# Point defects in crystals that contain cobalt, computed maximum atomic spin moment and density of states near the Fermi level

Calculations with RPBE in SIESTA 5.4.2 were carried out for 6 point defects in crystals that contain cobalt. The table gives the resulting maximum atomic spin moment and density of states near the Fermi level. Prior to these calculations, all structures had been relaxed using PBE.

| crystal | crystal structure | defect | max. spin moment of an atom (μB) | DOS within 0.4 eV of the Fermi level (states/eV per atom) |
|---|---|---|---|---|
| CoPtO2 | R-3m | 14.3% Fe, −2.25% biaxial strain in the (0001) plane | 0.85 | 0.38 |
| AlFeCo2 | P4/mmm | 25% Ge | 2.91 | 0.43 |
| CaCo2As2 | I4/mmm | Ca vacancy, cell of 24 atoms | 0.61 | 0.66 |
| Fe3Co4Ni5 | Pmmm | 20% Ga | 2.71 | 0.88 |
| Co2Cu | I4/mmm | Cu vacancy, cell of 26 atoms | 1.69 | 1.01 |
| CoRh | R-3m | Co-on-Rh antisite, cell of 32 atoms | 1.95 | 1.33 |

The maximum atomic spin moment ranges from 0.61 μB for the Ca vacancy in CaCo2As2 to 2.91 μB for AlFeCo2 with 25% Ge. The table does not suggest any clear connection between the density of states near the Fermi level and the maximum atomic spin moment.